Listed are 6 films that contain palladium with their mean nearest-neighbour distance and surface energy, all computed at the PET-OMAD-S level in UPET 0.3.1.

| crystal | crystal structure | film | mean nearest-neighbour distance (Å) | surface energy (J/m²) |
|---|---|---|---|---|
| AuPd(100) | P4/nmm | 8.6 Å | 2.72 | 1.6 |
| PdPt(100) | C2/m | 4.6 Å | 2.71 | 1.7 |
| Ti3Pd5(110) | P4/mmm | 9.3 Å | 2.58 | 1.6 |
| BaPd2As2(100) | I4/mmm | 4.4 Å | 2.58 | 0.6 |
| PdTe2(11-20) | CdI2 type | 4.0 Å | 2.57 | 0.7 |
| PdPtSi2(010) | Pmn2_1 | 5.6 Å | 2.39 | 1.7 |

In this table, the surface energy does not follow the mean nearest-neighbour distance in any clear way. The largest mean nearest-neighbour distance belongs to AuPd(100) (2.72 Å), the smallest mean nearest-neighbour distance to PdPtSi2(010) (2.39 Å). Ti3Pd5(110) and PdTe2(11-20) are close in mean nearest-neighbour distance, at 2.58 Å and 2.57 Å, yet far apart in surface energy, at 1.6 J/m² and 0.7 J/m².